**Films with (111) faces that contain chlorine and their computed band gap, mean nearest-neighbour distance, ionisation energy and surface energy**

The table below lists band gap, mean nearest-neighbour distance, ionisation energy and surface energy for 7 films with (111) faces that contain chlorine, all calculated with r2SCAN in VASP 6.6.1.

```
crystal        crystal structure    film  band gap (eV)  mean nearest-neighbour distance (Å)  ionisation energy (eV)  surface energy (J/m²)
CaCl2(111)              fluorite  15.3 Å          5.580                                 2.90                   7.678                    0.2
BaCl2(111)              fluorite  17.1 Å          6.091                                 3.16                   7.437                    0.2
Rb2SnCl6(111)              Fm-3m  11.7 Å          3.264                                 2.68                   7.227                    0.1
Cs2SnCl6(111)              Fm-3m  11.9 Å          3.374                                 2.72                   7.121                    0.1
Rb2PdCl6(111)              Fm-3m  22.8 Å          1.504                                 2.59                   7.005                    0.1
Rb2TeCl6(111)              Fm-3m   6.1 Å          2.960                                 2.74                   6.280                    0.1
Cs2TeCl6(111)              Fm-3m  18.1 Å          2.957                                 2.81                   6.201                    0.1
```

The band gap and the ionisation energy tend to go up together: where the band gap is larger, the ionisation energy is mostly higher as well. Look at BaCl2(111) and CaCl2(111) to see that the rule is not strict: BaCl2(111) has a larger band gap (6.091 eV against 5.580 eV), but a lower ionisation energy (7.437 eV against 7.678 eV). The 3 crystals that contain rubidium have a mean band gap of 2.576 eV, and the others one of 4.500 eV.